Calculated bulk modulus, elastic constant C44 and shear modulus for crystals with the antifluorite structure

We calculated the bulk modulus, elastic constant C44 and shear modulus of 13 crystals with the antifluorite structure with PBEsol, using VASP 6.6.1, and the results are collected in the table.

| crystal | bulk modulus (GPa) | C44 (GPa) | shear modulus (GPa) |
|---|---|---|---|
| Ag2Sn | 74.56 | 4.3 | 2.88 |
| Mg2Pd | 61.84 | 16.6 | 20.36 |
| Ga2Pt | 129.80 | 29.1 | 22.80 |
| Hf2Co | 135.81 | 6.0 | 23.17 |
| Ca2Ge | 37.47 | 20.0 | 24.86 |
| Ti2Pt | 148.24 | 25.7 | 29.17 |
| In2Cu | 70.81 | 32.8 | 32.03 |
| Al2Pt | 139.70 | 46.7 | 41.80 |
| Al2Ru | 135.05 | 42.7 | 43.16 |
| Rh2Sb | 182.62 | 52.2 | 56.92 |
| Ir2Sb | 221.41 | 63.9 | 69.03 |
| Ir2P | 307.78 | 54.4 | 104.48 |
| Be2C | 205.29 | 211.3 | 236.38 |

There is a tendency here: where the shear modulus is higher, the bulk modulus is mostly higher as well. Ca2Ge does not fit this tendency: its shear modulus is higher than that of Ag2Sn (24.86 GPa against 2.88 GPa), yet its bulk modulus is lower (37.47 GPa against 74.56 GPa). No crystal in the table exceeds Ir2P in bulk modulus, which reaches 307.78 GPa there, and none falls below Ca2Ge, at 37.47 GPa.